The following values of formation energy, shear modulus and Poisson's ratio for 11 crystals of space group R32 are calculated, not measured. The calculations used PBEsol as implemented in the unnamed code.

| crystal | formation energy (eV/atom) | shear modulus (GPa) | Poisson's ratio |
|---|---|---|---|
| GaInSe3 | -0.43 | 18.08 | 0.3785 |
| BaSr2Pt3Sb3 | -0.92 | 26.46 | 0.3259 |
| Pd3Se2 | -0.30 | 35.09 | 0.3538 |
| MnFeC2O6 | -1.33 | 40.70 | 0.3449 |
| CdSnO3 | -1.46 | 48.86 | 0.3557 |
| Pd5Sn | -0.36 | 51.83 | 0.3739 |
| MgSnO3 | -2.15 | 79.75 | 0.2831 |
| Al5Mo | -0.24 | 90.82 | 0.2084 |
| VW2N3 | -0.73 | 235.87 | 0.2508 |
| Ta2VN3 | -1.32 | 248.45 | 0.2178 |
| TaV2N3 | -1.33 | 253.98 | 0.2112 |

The shear modulus and the Poisson's ratio tend to move in opposite directions across the table. Pd5Sn and BaSr2Pt3Sb3 run against this trend. The Poisson's ratio of Pd5Sn is higher (0.3739 versus 0.3259), while its shear modulus is higher (51.83 GPa versus 26.46 GPa). Ta2VN3 and Al5Mo also run against the trend: Ta2VN3 has the higher Poisson's ratio (0.2178 against 0.2084), yet its shear modulus of 248.45 GPa is higher than that of Al5Mo (90.82 GPa). Averaged over the 3 crystals that contain vanadium, the Poisson's ratio is 0.2266, compared with 0.3280 for the others. A similar Poisson's ratio does not guarantee a similar shear modulus: Al5Mo and TaV2N3 have a Poisson's ratio of 0.2084 and 0.2112, but a shear modulus of 90.82 GPa and 253.98 GPa.